### Crystals that contain zirconium: Debye temperature and elastic constant C12

The table lists the Debye temperature and elastic constant C12 of 14 crystals that contain zirconium. All values were calculated with MACE-MPA-0 in MACE.

| crystal | elastic Debye temperature (K) | C12 (GPa) |
|---|---|---|
| LuY3Zr4Hf8 (P-6m2) | 231.0 | 66 |
| Sr2ZrHfO6 (P4/m) | 521.9 | 87 |
| ZrWSiC (R3m) | 345.1 | 91 |
| Ba2ZrRuO6 (P4/mmm) | 472.8 | 100 |
| ZrO2 (I4_1/amd) | 346.8 | 105 |
| ZrCo2Sn (Heusler) | 358.0 | 131 |
| La4ZrSi2O12 (R-3) | 457.9 | 133 |
| Zr3HfSi4O4 (I4mm) | 542.3 | 133 |
| ZrHf4PC4 (R3m) | 509.9 | 135 |
| ZrHfN2 (P-6m2) | 550.9 | 139 |
| ZrHf3N4 (Pm-3m) | 472.7 | 161 |
| Zr4Ti2NbN7 (R-3m) | 634.6 | 170 |
| ZrTaN2 (P-3m1) | 495.3 | 189 |
| ZrVC2 (P4/mmm) | 731.8 | 191 |

The Debye temperature of ZrVC2 is the highest in this set, at 731.8 K. At the other end, LuY3Zr4Hf8 has a Debye temperature of 231.0 K. Crystals with a higher Debye temperature tend to have a higher elastic constant C12. The trend is not strict. Sr2ZrHfO6 and La4ZrSi2O12 run against this trend. Sr2ZrHfO6 has the higher Debye temperature (521.9 K against 457.9 K). Yet its elastic constant C12 is lower, at 87 GPa against 133 GPa. Zr3HfSi4O4 and ZrHf3N4 form another exception. The Debye temperature of Zr3HfSi4O4 (542.3 K) is higher than that of ZrHf3N4 (472.7 K). The elastic constant C12 of Zr3HfSi4O4 (133 GPa) is, however, lower than that of ZrHf3N4 (161 GPa). Ba2ZrRuO6 and ZrHf3N4 have nearly the same Debye temperature, at 472.8 K and 472.7 K. Their elastic constants C12 differ clearly, at 100 GPa and 161 GPa.